For 12 films with (100) faces, surface energy and mean nearest-neighbour distance were calculated with MEAM using LAMMPS 22 Jul 2025 and are tabulated below.

| crystal | crystal structure | film | surface energy (J/m²) | mean nearest-neighbour distance (Å) |
|---|---|---|---|---|
| VPt2(100) | Immm | 9.6 Å | 2.8 | 2.614 |
| FeCo(100) | C2/m | 4.2 Å | 2.5 | 2.410 |
| CoNi4(100) | C2/m | 3.5 Å | 2.0 | 2.453 |
| ZrAg(100) | P4/nmm | 8.6 Å | 2.0 | 2.856 |
| MnFeNi2(100) | I-4m2 | 3.6 Å | 2.0 | 2.424 |
| CoNi6(100) | C2/m | 5.0 Å | 1.9 | 2.423 |
| CuPt(100) | C2/m | 10.6 Å | 1.9 | 2.552 |
| Ni2Pd(100) | Immm | 3.9 Å | 1.8 | 2.468 |
| Ni6Pt(100) | C2/m | 15.0 Å | 1.7 | 2.491 |
| Al2Ni(100) | Immm | 7.8 Å | 1.6 | 2.555 |
| Al2CoNi(100) | Pmma | 4.0 Å | 1.5 | 2.442 |
| Ni2Cu5(100) | C2/m | 12.3 Å | 1.4 | 2.487 |

The mean nearest-neighbour distance does not follow the surface energy in any clear way here. Mean surface energy: 1.7 J/m² for the 8 crystals that contain nickel, 2.3 J/m² for the rest.